Table: minimum optical phonon frequency, bulk modulus and elastic constant C13 of crystals of three elements

Entries: 8 crystals of three elements. Columns: minimum optical phonon frequency, bulk modulus and elastic constant C13, as calculated with PBEsol in VASP 6.6.1.

```
crystal           min. optical phonon at Γ (cm⁻¹)  bulk modulus (GPa)  C13 (GPa)
KLuTe2 (R-3m)                               86.47               31.01      18.73
Ga5Sb4As (I-4)                              67.68               51.65      36.09
GaAl3As4 (R3m)                              54.02               71.56      36.76
Cd4TeS3 (P3m1)                              22.94               54.23      39.68
NaAgF2 (R-3m)                               81.43               59.28      56.56
LuIn2Si (P4/mmm)                            55.84               75.09      56.73
Al3As2P (I-4m2)                             88.47               76.96      58.21
LiCu3O2 (R-3m)                              68.08               95.67      83.59
```

LiCu3O2 has the highest bulk modulus (95.67 GPa), KLuTe2 the lowest (31.01 GPa). As a rule, though not without exceptions, a crystal with a higher elastic constant C13 also has a higher bulk modulus. Not every pair follows this. For Cd4TeS3 the elastic constant C13 is 39.68 GPa, for GaAl3As4 it is 36.76 GPa, yet the bulk modulus of Cd4TeS3, at 54.23 GPa, is lower than the 71.56 GPa of GaAl3As4.